Below are the band gaps of 8 crystals of space group Cmc2_1, as calculated using HSE06@PBE in GPAW. Before these calculations, all structures had been relaxed using r2SCAN+D3(BJ). The mean atomic mass is not a calculated result: it follows directly from the chemical formula.

| crystal | mean atomic mass (u) | band gap (eV) |
|---|---|---|
| ZrGeTe4 | 112.4 | 0.7 |
| HgI2 | 151.5 | 2.8 |
| HgBr2 | 120.1 | 3.3 |
| BrF3 | 34.2 | 3.9 |
| HgCl2 | 90.5 | 4.0 |
| HBr | 40.5 | 5.9 |
| AlHO2 | 15.0 | 7.3 |
| H2O | 6.0 | 7.4 |

The largest band gap belongs to H2O (7.4 eV) and the smallest to ZrGeTe4 (0.7 eV). Broadly, band gap and mean atomic mass move in opposite directions: where the band gap is larger, the mean atomic mass is usually lower.

Compare HgI2 with ZrGeTe4: band gap 2.8 eV against 0.7 eV, mean atomic mass 151.5 u against 112.4 u. Here the larger band gap comes with a higher mean atomic mass, contrary to the tendency. Going down the group, with only one element changing, the band gap falls at each step: HgCl2 4.0 eV, HgBr2 3.3 eV, HgI2 2.8 eV. The 3 crystals that contain hydrogen have a mean band gap of 6.9 eV, against 2.9 eV for the remainder.